# Calculated distance to the site's neighbours, change in volume per atom, maximum gap near the Fermi level and substitution energy of point defects in crystals that contain tin

The table below gives the distance to the site's neighbours, change in volume per atom, maximum gap near the Fermi level and substitution energy of 8 point defects in crystals that contain tin, as calculated with LDA in CP2K.

```
crystal  crystal structure                                                                defect  mean distance to neighbours (Å)  change in volume (%)  max. gap near the Fermi level (eV)  substitution energy (eV)
Si3SnO8               P2/m                                            Sb-doped, cell of 48 atoms                             2.06                   4.0                                 2.0                      7.09
SnO2              I4_1/amd                                            Bi-doped, cell of 30 atoms                             2.18                   3.1                                 1.0                      3.16
MgSnAsP         I2_12_12_1                                            Bi-doped, cell of 32 atoms                             2.72                   1.3                                 0.3                      1.34
ZrNiSn               I-4m2     Al-doped, −1% biaxial strain in the (001) plane, cell of 24 atoms                             2.55                  -0.5                                 0.6                      1.00
CdSnP2               I-42d                                            Ag-doped, cell of 32 atoms                             2.44                  -0.8                                 0.4                      0.97
Si13Sn                  R3                                            Co-doped, cell of 28 atoms                             2.24                  -1.6                                 0.3                      1.66
ZnSnP2               I-42d                                             N-doped, cell of 32 atoms                             2.10                  -3.1                                 0.5                      0.69
SnS2             CdI2 type  Al-doped, −1.2% biaxial strain in the (0001) plane, cell of 27 atoms                             2.44                  -3.7                                 0.6                     -0.94
```

- The highest substitution energy in the table is found for Sb-doped Si3SnO8 (7.09 eV), and the lowest for Al-doped SnS2 (-0.94 eV).
- Where the change in volume per atom is larger, the substitution energy is mostly higher too.
- Against this tendency, Al-doped ZrNiSn has a larger change in volume per atom than Co-doped Si13Sn (-0.5 % against -1.6 %) and still a lower substitution energy (1.00 eV against 1.66 eV).

All defects are neutral, and the energies given are for atoms exchanged with the pure elements.